Below are degree of spin polarisation near the Fermi level and density of states near the Fermi level of 6 crystals that contain oxygen. All values were calculated in VASP with revTPSS.

| crystal | structure | degree of spin polarisation (%) | DOS within 0.2 eV of the Fermi level (states/eV per atom) |
|---|---|---|---|
| BaRuO3 | cubic perovskite | 21.80 | 0.362 |
| LaFeO3 | cubic perovskite | 60.86 | 0.493 |
| BaCaRu2O6 | Amm2 | 28.94 | 0.344 |
| TbO | rock salt | 81.75 | 1.607 |
| NiO | rock salt | 38.84 | 0.211 |
| NdO | zinc blende | 93.62 | 0.530 |

TbO has the highest density of states near the Fermi level (1.607 states/eV per atom), NiO the lowest density of states near the Fermi level (0.211 states/eV per atom). A higher density of states near the Fermi level tends to go with a higher degree of spin polarisation near the Fermi level, with some exceptions. BaRuO3 is an exception: its density of states near the Fermi level is higher than that of NiO (0.362 states/eV per atom against 0.211 states/eV per atom), yet its degree of spin polarisation near the Fermi level is lower (21.80 % against 38.84 %).